### A table of phonon-limited resistivity at 300 K and density for crystals of space group P6_3/mmc

For 13 crystals of space group P6_3/mmc, the phonon-limited resistivity at 300 K and density given below were calculated with PBEsol in the unnamed code.

| crystal | resistivity from phonons at 300 K (μΩ cm) | density (g/cm³) |
|---|---|---|
| LaCuSi | 50 | 6.160 |
| AlCu3 | 4 | 7.553 |
| Zr2AlN | 23 | 5.770 |
| SrPdAs | 40 | 6.451 |
| V2SnC | 24 | 7.342 |
| Ti2AlN | 18 | 4.411 |
| MgAg3 | 3 | 8.508 |
| ZrAlNi2 | 22 | 6.863 |
| Cu3Ir | 17 | 13.126 |
| Hf2AlN | 18 | 10.717 |
| IrRu3 | 7 | 15.247 |
| Ag3Pd | 2 | 11.110 |
| Au | 3 | 19.212 |

- The phonon-limited resistivity at 300 K broadly decreases as the density increases across the table.
- Compared with Ti2AlN, V2SnC has a higher density (7.342 g/cm³ against 4.411 g/cm³) but a higher phonon-limited resistivity at 300 K (24 μΩ cm against 18 μΩ cm), contrary to the trend.
- Replacing one element by its heavier group neighbours does not shift the phonon-limited resistivity at 300 K steadily either way: Ti2AlN 18 μΩ cm, Zr2AlN 23 μΩ cm, Hf2AlN 18 μΩ cm.